Below are the heat capacity at 300 K and elastic constant C11 of 12 crystals that contain cobalt. The values are results of PET-OMAD-S calculations carried out with UPET.

```
crystal,structure,isobaric heat capacity at 300 K (J/(K·mol of atoms)),C11 (GPa)
ScCo2Si2,I4/mmm,21.4,261.8
Co3PdSi4,R3,22.2,335.7
LaCo2Si2,I4/mmm,22.5,239.5
CoAgO2,P6_3/mmc,18.8,304.1
LuCo3B2,P6/mmm,21.1,374.4
CoSbS,P2_13,22.6,265.8
LiCoO2,R-3m,18.4,379.8
ZrCoBi,half-Heusler,23.8,247.3
Be5Co,F-43m,17.1,284.8
CoPtO2,R-3m,17.7,373.4
YCo3B2,P6/mmm,20.9,363.4
CoSe2,Pa-3,23.7,235.2
```

The heat capacity at 300 K is highest for ZrCoBi (23.8 J/(K·mol of atoms)) and lowest for Be5Co (17.1 J/(K·mol of atoms)). For most crystals in the table, a higher elastic constant C11 corresponds to a lower heat capacity at 300 K. This does not hold for LuCo3B2 and Be5Co: LuCo3B2 has the higher elastic constant C11 of the two, 374.4 GPa compared with 284.8 GPa, while its heat capacity at 300 K of 21.1 J/(K·mol of atoms) is higher than the 17.1 J/(K·mol of atoms) of Be5Co.